Calculated gap between filled and empty levels and maximum atomic spin moment of point defects in crystals that contain lead

The table below lists the gap between filled and empty levels and maximum atomic spin moment of 6 point defects in crystals that contain lead, calculated with PBEsol in SIESTA.

| crystal | crystal structure | defect | gap between filled and empty levels (eV) | max. spin moment of an atom (μB) |
|---|---|---|---|---|
| WMoPb2O8 | I-4 | H interstitial, cell of 25 atoms | 0.339 | 0.722 |
| WPbO4 | I4_1/a | Cl-doped, cell of 24 atoms | 0.312 | 0.623 |
| BaTi2PbO6 | I4mm | N-doped, cell of 40 atoms | 0.309 | 0.664 |
| PbCl2 | fluorite | Cu interstitial, cell of 25 atoms | 0.221 | 0.463 |
| PbClF | Pmmn | Cl vacancy, −2% biaxial strain in the (100) plane, cell of 23 atoms | 0.169 | 0.161 |
| PbF2 | R-3m | 25% Bi, −3% biaxial strain in the (111) plane | 0.000 | 0.557 |

In most cases, a crystal with a larger maximum atomic spin moment also has a larger gap between filled and empty levels. The tendency does not hold for N-doped BaTi2PbO6 and Cl-doped WPbO4. Although the maximum atomic spin moment of N-doped BaTi2PbO6 is larger (0.664 μB, compared with 0.623 μB), its gap between filled and empty levels of 0.309 eV is smaller than the 0.312 eV of Cl-doped WPbO4. The maximum atomic spin moment ranges from 0.161 μB for the Cl vacancy in PbClF to 0.722 μB for the H interstitial in WMoPb2O8.